Computed volume per atom and formation energy of crystals of space group P-3m1 that contain antimony

Calculations with MACE-MPA-0 in MACE supplied the volume per atom and formation energy shown for the 8 crystals of space group P-3m1 that contain antimony in this table. Mean atomic masses are listed for reference. They follow from the formulas rather than from the calculations.

| crystal | mean atomic mass (u) | volume per atom (Å³) | formation energy (eV/atom) |
|---|---|---|---|
| CaMg2Sb2 | 66.4 | 28.9 | -0.72 |
| Y3Sb2S | 90.4 | 27.0 | -1.41 |
| SrMg2Sb2 | 76.0 | 30.7 | -0.76 |
| WMoSb2 | 130.8 | 21.6 | 0.56 |
| EuCd2Sb2 | 124.1 | 30.2 | -0.51 |
| BaCd2Sb2 | 121.1 | 33.2 | -0.55 |
| Ni4Bi3Sb | 122.9 | 19.4 | -0.09 |
| CaZn2Sb2 | 82.9 | 26.3 | -0.46 |

Crystals with a higher formation energy tend to have a higher mean atomic mass as well, though the trend is not strict. Not every pair follows it, however. For CaMg2Sb2 the formation energy is -0.72 eV/atom and for Y3Sb2S it is -1.41 eV/atom, so CaMg2Sb2 has the higher formation energy, but its mean atomic mass of 66.4 u is lower than the 90.4 u found for Y3Sb2S. Another departure from the trend appears with CaZn2Sb2 and BaCd2Sb2. Although the formation energy of CaZn2Sb2 is higher (-0.46 eV/atom compared with -0.55 eV/atom for BaCd2Sb2), its mean atomic mass (82.9 u) is lower than that of BaCd2Sb2 (121.1 u). The highest formation energy in the set belongs to WMoSb2 (0.56 eV/atom), and the lowest belongs to Y3Sb2S (-1.41 eV/atom).